Below are 7 aluminium interstitials in crystals that contain aluminium with their defect formation energy and density of states near the Fermi level. The values come from calculations with PBEsol, run in VASP.

```json
[
  {"crystal": "SrCaZr2Al8", "crystal structure": "R3m", "defect": "Al interstitial, cell of 37 atoms", "defect formation energy (eV)": 3.1, "DOS within 0.4 eV of the Fermi level (states/eV per atom)": 0.43},
  {"crystal": "BaAlAgH6", "crystal structure": "F-43m", "defect": "Al interstitial, cell of 37 atoms", "defect formation energy (eV)": 1.2, "DOS within 0.4 eV of the Fermi level (states/eV per atom)": 0.07},
  {"crystal": "Hf2Al3", "crystal structure": "Fdd2", "defect": "Al interstitial, cell of 31 atoms", "defect formation energy (eV)": 3.9, "DOS within 0.4 eV of the Fermi level (states/eV per atom)": 0.43},
  {"crystal": "Al", "crystal structure": "fcc", "defect": "Al interstitial, cell of 37 atoms", "defect formation energy (eV)": 3.1, "DOS within 0.4 eV of the Fermi level (states/eV per atom)": 0.42},
  {"crystal": "AlAg", "crystal structure": "WC type", "defect": "Al interstitial, +0.8% biaxial strain in the (0001) plane, cell of 37 atoms", "defect formation energy (eV)": 3.5, "DOS within 0.4 eV of the Fermi level (states/eV per atom)": 0.29},
  {"crystal": "Al12W", "crystal structure": "Im-3", "defect": "Al interstitial, cell of 27 atoms", "defect formation energy (eV)": 2.2, "DOS within 0.4 eV of the Fermi level (states/eV per atom)": 0.30},
  {"crystal": "AlGaPN", "crystal structure": "Pmm2", "defect": "Al interstitial, cell of 33 atoms", "defect formation energy (eV)": 1.7, "DOS within 0.4 eV of the Fermi level (states/eV per atom)": 0.11}
]
```

The density of states near the Fermi level and the defect formation energy tend to rise together. A higher density of states near the Fermi level mostly goes with a higher defect formation energy. The Al interstitial in SrCaZr2Al8 is an exception. Its density of states near the Fermi level is higher than that of the Al interstitial in AlAg (0.43 states/eV per atom against 0.29 states/eV per atom). But its defect formation energy is lower: 3.1 eV against 3.5 eV. The defects carry no charge. Their energies refer to the pure elements as the source and sink of atoms.